For 10 crystals of space group Pna2_1, the mean nearest-neighbour distance, lattice parameter c and formation energy were calculated with MACE-MPA-0+D3(BJ) in MACE and are given in the table.

| crystal | mean nearest-neighbour distance (Å) | c (Å) | formation energy (eV/atom) |
|---|---|---|---|
| MgSiSb2 | 2.633 | 7.195 | 0.022 |
| Zn2NCl | 2.027 | 5.965 | -0.558 |
| LiH3CS3 | 1.508 | 5.862 | -0.325 |
| ZnGeN2 | 1.913 | 5.224 | -0.335 |
| MgZnO2 | 1.971 | 5.209 | -2.218 |
| MgGeN2 | 1.922 | 5.205 | -0.755 |
| LiGaO2 | 1.888 | 5.045 | -2.232 |
| SiO2 | 1.624 | 4.994 | -2.990 |
| MgSiN2 | 1.824 | 4.973 | -1.368 |
| ScAlN2 | 1.926 | 4.925 | -1.635 |

The formation energy and the lattice parameter c tend to rise together across the table. MgSiN2 and MgZnO2 are one exception to this tendency: MgSiN2 has the higher formation energy (-1.368 eV/atom against -2.218 eV/atom), yet its lattice parameter c is smaller (4.973 Å against 5.209 Å). ScAlN2 and LiGaO2 also depart from the tendency. Although ScAlN2 has the higher formation energy of the two (-1.635 eV/atom against -2.232 eV/atom), its lattice parameter c of 4.925 Å is smaller than the 5.045 Å found for LiGaO2.